Table of mean nearest-neighbour distance, ionisation energy and minimum direct gap for films with (100) faces that contain oxygen

The table below lists mean nearest-neighbour distance, ionisation energy and minimum direct gap for 9 films with (100) faces that contain oxygen, calculated with PBE in the unnamed plane-wave code.

```
crystal         crystal structure    film  mean nearest-neighbour distance (Å)  ionisation energy (eV)  minimum direct gap (eV)
LaClO(100)                 P4/nmm   8.3 Å                                 2.55                    5.86                    4.392
Rb2SnO2(100)           P2_12_12_1   5.9 Å                                 2.36                    2.88                    1.901
CdSn2O3(100)                 C2/m   9.1 Å                                 2.16                    4.49                    1.564
Sr2HfSnO6(100)               I4/m  11.5 Å                                 2.14                    5.99                    2.685
Na3BiO4(100)                I-42m   5.2 Å                                 2.09                    5.80                    1.645
HfO2(100)                P4_2/nmc   7.2 Å                                 2.02                    5.94                    3.889
Mg2SnO4(100)                 Pbam  13.0 Å                                 2.02                    6.49                    1.819
LiLaTiO4(100)              P4/nmm   7.5 Å                                 2.00                    5.17                    2.999
SrCaTi2O6(100)              I-42m   8.2 Å                                 2.00                    6.07                    2.431
```

Across these crystals, ionisation energy and minimum direct gap vary without a clear connection. The 4 entries that contain tin have an average minimum direct gap of 1.992 eV, compared with 3.071 eV for all other entries. Minimum direct gap is largest for LaClO(100) (4.392 eV) and smallest for CdSn2O3(100) (1.564 eV).